This table covers 7 tantalum-doped crystals. For each one it gives the change in volume per atom and distance to the site's neighbours. We calculated these with r2SCAN, using VASP.

```
crystal,crystal structure,defect,change in volume (%),mean distance to neighbours (Å)
YVO4,I4_1/a,"Ta-doped, cell of 24 atoms",1.604,1.868
MgMoO4,P2/c,"Ta-doped, cell of 24 atoms",1.313,1.923
KSrNbPO6,F-43m,"Ta-doped, cell of 40 atoms",0.151,2.018
V2CN,P4/mmm,"Ta-doped, cell of 32 atoms",2.034,2.120
Hf4C3N,Pm-3m,"Ta-doped, cell of 32 atoms",-0.793,2.262
Au5Sn,R32,"Ta-doped, cell of 24 atoms",0.133,2.925
Bi,R-3m,"Ta-doped, cell of 32 atoms",-3.464,2.985
```

Of all the crystals, Ta-doped Bi has the largest distance to the site's neighbours (2.985 Å). Ta-doped YVO4 has the smallest distance to the site's neighbours (1.868 Å). There is a trend in the table. Crystals with a larger change in volume per atom tend to have a smaller distance to the site's neighbours. An exception is Ta-doped V2CN. Its change in volume per atom is larger than that of Ta-doped MgMoO4, at 2.034 % against 1.313 %. Its distance to the site's neighbours is larger, though, at 2.120 Å against 1.923 Å. The 3 crystals that contain oxygen have a mean distance to the site's neighbours of 1.936 Å. For the rest, the mean is 2.573 Å.